# Ionisation energy, electron affinity and band gap: films with (11-20) faces

Below are 12 films with (11-20) faces, each with its ionisation energy, electron affinity and band gap as calculated with PBE+D4 in CP2K. The crystal structures were relaxed beforehand with PBEsol, a different method from the one used here.

```
crystal         crystal structure   film  ionisation energy (eV)  electron affinity (eV)  band gap (eV)
In2AsN(11-20)                P3m1  7.7 Å                     4.9                   4.485           0.40
GaAs(11-20)              wurtzite  6.0 Å                     5.2                   4.290           0.87
AlInTeC(11-20)                R3m  3.6 Å                     5.0                   4.030           0.97
GaInSb2(11-20)                R3m  4.5 Å                     4.7                   3.705           1.04
GaBP2(11-20)                 P3m1  3.5 Å                     5.7                   4.384           1.29
Ga2AsP(11-20)                P3m1  7.8 Å                     5.3                   3.691           1.57
CaSb2O6(11-20)              P-31m  7.9 Å                     7.1                   5.486           1.59
AlBiO3(11-20)                 R3c  8.0 Å                     5.7                   3.616           2.13
CdZnS2(11-20)                P3m1  5.9 Å                     6.1                   3.754           2.37
GaAlN2(11-20)                P3m1  9.4 Å                     5.8                   3.439           2.37
Zn2SeS(11-20)                P3m1  5.8 Å                     6.1                   3.460           2.60
BaCa2S3(11-20)              P-3m1  4.1 Å                     4.7                   1.822           2.88
```

The electron affinity ranges from 1.822 eV for BaCa2S3(11-20) up to 5.486 eV for CaSb2O6(11-20). Crystals with a larger electron affinity mostly have a smaller band gap. CaSb2O6(11-20) and AlInTeC(11-20) go against this. CaSb2O6(11-20) has the larger electron affinity, 5.486 eV to 4.030 eV, while its band gap of 1.59 eV is larger than the 0.97 eV of AlInTeC(11-20).